### Table of band gap and mean nearest-neighbour distance for crystals of space group P-43m

This entry covers 6 crystals of space group P-43m. Their band gap and mean nearest-neighbour distance come from r2SCAN calculations run in the unnamed code. Unlike the other columns, the mean atomic mass is not computed but simply read off from the formula.

| crystal | band gap (eV) | mean atomic mass (u) | mean nearest-neighbour distance (Å) |
|---|---|---|---|
| Zn3GaN4 | 0.000 | 40.2 | 1.9392 |
| BeCu3O4 | 0.000 | 33.0 | 1.7452 |
| GaSb3N4 | 0.000 | 61.4 | 2.1105 |
| Ga4As3N | 0.000 | 64.7 | 2.2040 |
| B4AsN3 | 1.037 | 20.0 | 1.6915 |
| Cu4SeO | 1.363 | 58.2 | 1.9028 |

Looking at the mean nearest-neighbour distance, B4AsN3 is at the low end of the table with 1.6915 Å and Ga4As3N at the high end with 2.2040 Å. In general, where the mean nearest-neighbour distance is larger, the mean atomic mass is higher too, with some exceptions. It does not hold for Zn3GaN4 and Cu4SeO. Here the crystal with the larger mean nearest-neighbour distance, Zn3GaN4 (1.9392 Å against 1.9028 Å), is also the one whose mean atomic mass is lower (40.2 u against 58.2 u).